Table of band gaps, crystals that contain yttrium

The table below lists the band gaps of 12 crystals that contain yttrium, calculated with BLYP in VASP 6.6.1. Structural relaxation was carried out separately, with PBE, before the present calculations. Unlike the other columns, the mean atomic mass is not obtained from the calculations but from the composition.

| crystal | band gap (eV) | mean atomic mass (u) |
|---|---|---|
| YAl5N6 (C2/m) | 2.0 | 25.65 |
| YAl10InN12 (P-1) | 3.6 | 26.73 |
| YAl2N3 (P-3m1) | 0.8 | 30.82 |
| YAlO3 (cubic perovskite) | 3.0 | 32.78 |
| LaY3Al4O12 (Im-3m) | 3.1 | 35.28 |
| LaYAl2O6 (P4/mmm) | 3.3 | 37.78 |
| La3YAl4O12 (Im-3m) | 3.5 | 40.28 |
| YScN2 (P4/mmm) | 0.2 | 40.47 |
| YCr2BiO6 (R3) | 1.1 | 49.79 |
| Y2NbBiO7 (Imma) | 2.2 | 53.79 |
| Y2BiSbO7 (Imma) | 2.7 | 56.41 |
| Y2TaBiO7 (Imma) | 2.2 | 61.79 |

YAl10InN12 shows the largest band gap, 3.6 eV, whereas YScN2 shows the smallest, 0.2 eV. No clear relation between the mean atomic mass and the band gap is apparent in this table.

Measured band gaps are generally larger than those obtained with BLYP.